This table lists 15 crystals of three elements together with their density, mean nearest-neighbour distance and formation energy, each computed with PET-MAD-S 1.6 as implemented in UPET.

| crystal | density (g/cm³) | mean nearest-neighbour distance (Å) | formation energy (eV/atom) |
|---|---|---|---|
| GeSn3F8 (C2) | 4.588 | 2.03 | -2.35 |
| ZrNF (half-Heusler) | 5.962 | 2.24 | -2.62 |
| Y2Ga5N7 (R-3m) | 6.848 | 2.19 | -0.61 |
| GeSnC2 (R3m) | 6.167 | 1.83 | 0.71 |
| TaNb3N4 (Pmm2) | 9.836 | 2.22 | -1.34 |
| In2GeTe4 (I-4m2) | 6.264 | 2.89 | -0.19 |
| Hf3MoN4 (Cmmm) | 12.708 | 2.23 | -1.53 |
| Ba2SrS3 (Immm) | 4.058 | 3.11 | -2.48 |
| Al2AsN (P3m1) | 3.733 | 2.04 | -0.65 |
| LiAgF4 (P2_1/c) | 4.070 | 1.91 | -1.87 |
| Al3SbP2 (Imm2) | 3.159 | 2.42 | -0.52 |
| GaAuS2 (P3m1) | 6.403 | 2.25 | -0.32 |
| InAgSe2 (P4/nmm) | 6.875 | 2.70 | -0.40 |
| GeSnSe2 (Cm) | 5.576 | 2.71 | -0.28 |
| Ir3TeSe5 (Cm) | 9.869 | 2.50 | -0.38 |

Within this set, the formation energy shows no evident dependence on the density. Of the crystals considered, Hf3MoN4 has the highest density, at 12.708 g/cm³, whereas Al3SbP2 has the lowest, at 3.159 g/cm³.